### Computed effective hole mass, effective electron mass and band gap in crystals of space group C2 that contain oxygen

Calculations with LDA, performed in CP2K, provide the effective hole mass, effective electron mass and band gap of the 8 crystals of space group C2 that contain oxygen gathered in the following table.

| crystal | hole mass (mₑ) | electron mass (mₑ) | band gap (eV) |
|---|---|---|---|
| Ge2CO6 | 3.9 | 0.5 | 4.104 |
| ScInSi2O7 | 2.2 | 0.5 | 3.590 |
| Si2SnO6 | 2.8 | 0.5 | 3.421 |
| SnC3O8 | 3.0 | 0.7 | 3.148 |
| ScInGe2O7 | 1.5 | 0.4 | 3.015 |
| BPS2O2 | 0.8 | 0.6 | 2.338 |
| Mg8S3O5 | 0.9 | 0.3 | 1.088 |
| MgZn2CdO4 | 0.6 | 0.2 | 0.797 |

The largest band gap in the table belongs to Ge2CO6 (4.104 eV), and the smallest to MgZn2CdO4 (0.797 eV). A larger effective hole mass generally goes along with a larger band gap in this set. Among the departures from this tendency is SnC3O8. Its effective hole mass of 3.0 mₑ exceeds the 2.2 mₑ of ScInSi2O7, whereas its band gap (3.148 eV) is smaller than the 3.590 eV found for ScInSi2O7.